**Crystals of space group C2/m that contain fluorine and their maximum atomic spin moment, volume per atom and formation energy**

This table collects calculated maximum atomic spin moment, volume per atom and formation energy for 12 crystals of space group C2/m that contain fluorine, obtained with PBE+U as implemented in VASP. The column of mean atomic mass derives from the chemical formula rather than from the calculations.

| crystal | mean atomic mass (u) | max. spin moment of an atom (μB) | volume per atom (Å³) | formation energy (eV/atom) |
|---|---|---|---|---|
| Hf2MnCuF11 | 46 | 4.70 | 14.8 | −3.545 |
| NaHf2MnF11 | 43 | 4.69 | 15.0 | −3.838 |
| Zr2MnCuF11 | 34 | 4.69 | 15.0 | −3.497 |
| Ti2MnCuF11 | 28 | 4.67 | 13.3 | −3.223 |
| Cs2NaFe3F12 | 38 | 4.42 | 17.2 | −2.862 |
| KNaFeF5 | 27 | 4.41 | 14.8 | −2.873 |
| Zr2CdFe2F14 | 35 | 3.79 | 15.2 | −3.357 |
| Cs2HfFe3F12 | 47 | 3.78 | 18.2 | −3.173 |
| Rb2LiCo3F12 | 32 | 3.26 | 15.1 | −2.580 |
| VTl2O2F | 85 | 1.88 | 15.8 | −1.749 |
| Li2NiO2F | 21 | 1.13 | 8.5 | −2.076 |
| MgV2Ag2F14 | 32 | 1.02 | 13.6 | −2.615 |

At 4.70 μB, the maximum atomic spin moment of Hf2MnCuF11 is the largest in the table, while MgV2Ag2F14 has the smallest, 1.02 μB. On the whole, the maximum atomic spin moment runs against the formation energy, with a higher formation energy usually accompanied by a smaller maximum atomic spin moment. One case against the tendency: Cs2NaFe3F12, with a higher formation energy than Zr2CdFe2F14 (−2.862 eV/atom against −3.357 eV/atom), has a maximum atomic spin moment of 4.42 μB, which is larger than the 3.79 μB of Zr2CdFe2F14. For Rb2LiCo3F12 and MgV2Ag2F14, the formation energy is nearly identical (−2.580 eV/atom, −2.615 eV/atom), while the maximum atomic spin moment is 3.26 μB and 1.02 μB respectively.